Crystals of space group P6/mmm: formation energy, density and volume per atom

The following values of the formation energy, density and volume per atom refer to 21 crystals of space group P6/mmm and were obtained from PET-OMat-S calculations performed with UPET. While the other quantities are calculated, the mean atomic mass is fixed by the chemical formula.

```
crystal     formation energy (eV/atom)  density (g/cm³)  mean atomic mass (u)  volume per atom (Å³)
CrAl2                           0.0357              4.2                 35.32                 13.82
AlB2                           -0.0325              3.1                 16.20                  8.56
NaLaCu10                       -0.0512              7.3                 66.45                 15.20
YAg3Si2                        -0.0679              6.8                 78.11                 19.03
NaRu3Si2                       -0.0710              6.5                 63.73                 16.18
SrAl2                          -0.2182              2.9                 47.19                 27.18
NiGe                           -0.2253              7.6                 65.66                 14.35
LaNi5                          -0.2818              8.4                 72.06                 14.20
NaLaPd10                       -0.2970              9.2                102.18                 18.51
HfMn6Ge6                       -0.3079              8.5                 72.61                 14.14
TaFe6Si6                       -0.4069              7.3                 52.66                 12.04
BaNbIr6Si4                     -0.4315             12.4                124.66                 16.71
BaAu5                          -0.4626             13.5                187.03                 23.00
LiPt3B                         -0.4984             13.7                120.60                 14.59
YGe2                           -0.4986              5.9                 78.06                 21.90
ScPt5                          -0.5024             15.8                170.06                 17.89
CaPt5                          -0.5409             15.1                169.25                 18.56
TiCo6Si6                       -0.5659              6.2                 43.84                 11.75
ZrCo6Si6                       -0.5984              6.5                 47.18                 12.06
LaGa3Pd2                       -0.7519              8.2                 93.49                 18.84
LaYGa4Rh6                      -0.7818              8.9                 93.68                 17.57
```

In general, a higher density goes together with a higher mean atomic mass in this set, although the relation is not strict. The tendency does not hold for TaFe6Si6 and YGe2. With a density of 7.3 g/cm³, TaFe6Si6 exceeds YGe2 (5.9 g/cm³) in this respect, but its mean atomic mass of 52.66 u is lower than that of YGe2, which is 78.06 u. The density of YGe2 is below that of TaFe6Si6 even though its atoms are heavier. This follows from the volume per atom, which is 21.90 Å³ for YGe2 and 12.04 Å³ for TaFe6Si6. NiGe is a further exception when compared with YAg3Si2. Its density is higher (7.6 g/cm³, compared with 6.8 g/cm³ for YAg3Si2), whereas its mean atomic mass is lower (65.66 u, compared with 78.11 u). The lower density of YAg3Si2 compared with NiGe comes from its volume per atom, 19.03 Å³ as opposed to 14.35 Å³, which more than offsets the greater mass of its atoms. Among the crystals listed, ScPt5 has the highest density, at 15.8 g/cm³, and SrAl2 the lowest, at 2.9 g/cm³.